We run WC calculations in FLEUR MaX-R8.1 on 9 crystals of space group R-3 and collect their band gaps in the table below. Before these calculations, we relax the crystal structures with a different method, PBE. We don't compute the mean atomic mass. It follows directly from the chemical formula.

```
crystal	band gap (eV)	mean atomic mass (u)
AlGaF6	5.7	26
LiTaO3	4.4	47
La2YGaO6	4.2	53
MgTiO3	3.5	24
Hf3SiO8	3.1	58
Li2TaNbO6	2.8	38
Ba2TaBiO6	2.5	76
In2O3	1.0	56
La2ZnNiS6	0.0	59
```

The band gap runs from 0.0 eV for La2ZnNiS6 up to 5.7 eV for AlGaF6. The table shows a clear tendency. Crystals whose mean atomic mass is higher mostly have a band gap that is smaller. Take LiTaO3 and MgTiO3. The mean atomic mass of LiTaO3 is higher, 47 u against 24 u, but its band gap, 4.4 eV, is larger than that of MgTiO3, 3.5 eV.

With WC, we usually get band gaps smaller than the measured values.